## Table of mean nearest-neighbour distance, minimum optical phonon frequency and density for crystals that contain strontium

Calculated values only: mean nearest-neighbour distance, minimum optical phonon frequency and density of 13 crystals that contain strontium, obtained with CP2K at the optB88-vdW level.

```
crystal              mean nearest-neighbour distance (Å)  min. optical phonon at Γ (cm⁻¹)  density (g/cm³)
SrCaSi (Pnma)                                       3.10                            72.71             2.89
SrPCl (I4mm)                                        2.57                          -109.77             2.90
SrAl2 (cubic Laves)                                 3.10                           129.36             3.29
Sr2PCl (R-3m)                                       3.05                            98.01             3.34
SrCa2As2 (P-3m1)                                    2.99                            95.86             3.46
SrSiN2 (P4/nmm)                                     2.00                            77.63             4.61
SrGa2 (P6/mmm)                                      2.84                            67.06             4.77
Sr2ZrO4 (I4/mmm)                                    2.18                            78.60             4.97
SrRu2O6 (P-31m)                                     2.02                            94.21             5.13
SrSnO2 (P4mm)                                       2.32                           135.38             5.51
SrRuN2 (P4/nmm)                                     2.11                            85.50             6.12
Sr2HfO4 (I4/mmm)                                    2.17                            48.64             6.48
SrHg2As2 (R-3m)                                     2.82                            31.66             7.48
```

The minimum optical phonon frequency ranges from -109.77 cm⁻¹ for SrPCl to 135.38 cm⁻¹ for SrSnO2. Here the minimum optical phonon frequency gives no useful hint about the mean nearest-neighbour distance. For SrCa2As2 the minimum optical phonon frequency is 95.86 cm⁻¹ and for SrRu2O6 it is 94.21 cm⁻¹, nearly equal. The mean nearest-neighbour distance, however, is 2.99 Å for SrCa2As2 and 2.02 Å for SrRu2O6. Negative values in the phonon frequencies below are imaginary frequencies written with a minus sign. Where one appears, the structure is not stable as given.